Calculated maximum atomic spin moment and gap between filled and empty levels of point defects in crystals that contain caesium

I run r2SCAN+rVV10 calculations in the unnamed plane-wave code for 7 point defects in crystals that contain caesium, and the table shows the resulting maximum atomic spin moment and gap between filled and empty levels. The structures come from an earlier relaxation with r2SCAN, not with the method used here.

| crystal | crystal structure | defect | max. spin moment of an atom (μB) | gap between filled and empty levels (eV) |
|---|---|---|---|---|
| Cs2MnTe2 | C2/c | Rb-doped, cell of 30 atoms | 4.351 | 2.52 |
| Cs2PtCl3F3 | Fmm2 | Cl vacancy (site 2 of 2), cell of 35 atoms | 0.406 | 1.73 |
| CsFeS2 | Immm | N-doped, cell of 32 atoms | 3.296 | 0.23 |
| CsCrS2 | R-3m | Sb-doped, cell of 28 atoms | 2.895 | 0.20 |
| CsRbNi2Cl6 | P-6m2 | F interstitial, cell of 31 atoms | 1.588 | 0.11 |
| ThCs2Cl6 | P-3m1 | Cs vacancy, cell of 26 atoms | 0.067 | 0.00 |
| CsAuBr3 | I4/mmm | Se-doped, cell of 30 atoms | 0.393 | 0.00 |

On the whole, the gap between filled and empty levels rises with the maximum atomic spin moment: where the maximum atomic spin moment is larger, the gap between filled and empty levels tends to be larger too. Against this tendency, Sb-doped CsCrS2 has a larger maximum atomic spin moment than the Cl vacancy in Cs2PtCl3F3 (2.895 μB against 0.406 μB) and yet a smaller gap between filled and empty levels (0.20 eV against 1.73 eV). Averaged over the crystals that contain chlorine, 3 in all, the maximum atomic spin moment is 0.687 μB. For the rest it is 2.734 μB. Of all the crystals here, Rb-doped Cs2MnTe2 comes out with the largest maximum atomic spin moment (4.351 μB), while the Cs vacancy in ThCs2Cl6 has the smallest (0.067 μB).